**Values of density, formation energy and volume per atom in crystals of space group P-62m**

This table covers 13 crystals of space group P-62m. Their density, formation energy and volume per atom were obtained from calculations with MACE-MPA-0 in MACE. Mean atomic masses in the table follow from the formulas and are not outputs of the calculations.

```
crystal      mean atomic mass (u)  density (g/cm³)  formation energy (eV/atom)  volume per atom (Å³)
ZrWSi                      101.05            10.03                     −0.6001                 16.74
Zr6FeTe2                    95.38             7.49                     −0.5387                 21.16
NiPdAs                      80.01             9.29                     −0.1924                 14.30
Ru2Si                       76.74             9.43                     −0.2819                 13.51
Zr3VRu3Si2                  76.00             7.69                     −0.7312                 16.41
TiTaWN3                     75.78            12.03                     −0.8994                 10.46
Zr6FeS2                     74.15             6.71                     −0.7159                 18.34
NbCrGe                      72.51             8.08                     −0.2835                 14.90
Sc6CoTe2                    64.87             4.94                     −0.6747                 21.79
Li6CoPb2                    57.22             4.97                     −0.0099                 19.10
Ti3Co3Si2Sn                 55.03             6.44                     −0.6265                 14.19
NaSrP                       47.19             3.06                     −0.8144                 25.61
Mg2Zn                       38.00             3.17                     −0.0126                 19.88
```

Li6CoPb2 shows the highest formation energy in the table (−0.0099 eV/atom), while TiTaWN3 shows the lowest formation energy (−0.8994 eV/atom). The density does not follow the formation energy in any evident manner here.